Point defects in crystals that contain antimony: outward shift of the neighbours, gap between filled and empty levels and maximum shift of a host atom

CP2K calculations with PBE+D3(BJ) gave the outward shift of the neighbours, gap between filled and empty levels and maximum shift of a host atom of the 11 point defects in crystals that contain antimony in the table.

```
crystal	crystal structure	defect	mean outward shift of neighbours (Å)	gap between filled and empty levels (eV)	max. shift of a host atom (Å)
SbSI	Pnma	I-on-S antisite, cell of 24 atoms	0.23	0.000	0.407
Ga5SbAs4	Cm	Sb-on-As antisite (site 2 of 4), cell of 30 atoms	0.14	0.115	0.172
GeSb2Te2S2	–	Te-on-S antisite (3-fold site), sheet, cell of 28 atoms	0.12	0.277	0.358
GaIn2SbAs2	P3m1	As-on-Ga antisite, cell of 24 atoms	0.09	0.000	0.114
BiSb3Te5Se	R3m	Bi-on-Sb antisite (site 3 of 3), cell of 30 atoms	0.05	0.078	0.069
Sb2SeSI2	P2_1/m	Se-on-S antisite, cell of 24 atoms	0.04	1.223	0.068
InSb	zinc blende	In-on-Sb antisite, cell of 32 atoms	-0.05	0.000	0.049
Sb2Te2Se	R3m	Sb-on-Te antisite (3-fold site), cell of 35 atoms	-0.12	0.000	0.134
AlIn3Sb3N	R3m	Al-on-Sb antisite, +1.2% biaxial strain in the (0001) plane, cell of 32 atoms	-0.13	0.000	0.544
Sb4Te3Se3	P2/m	Te vacancy (3-fold site), cell of 29 atoms	-0.15	0.263	0.397
Sb4Se3S3	Pm	Se vacancy (site 6 of 6), cell of 39 atoms	-0.26	0.402	0.262
```

Of all entries, the I-on-S antisite in SbSI reaches the largest outward shift of the neighbours, 0.23 Å, while the Se vacancy in Sb4Se3S3 has the smallest outward shift of the neighbours, -0.26 Å. No consistent trend links outward shift of the neighbours and gap between filled and empty levels in these data. Crystals that contain selenium (5 in the table) average -0.09 Å in outward shift of the neighbours, while the others average 0.07 Å.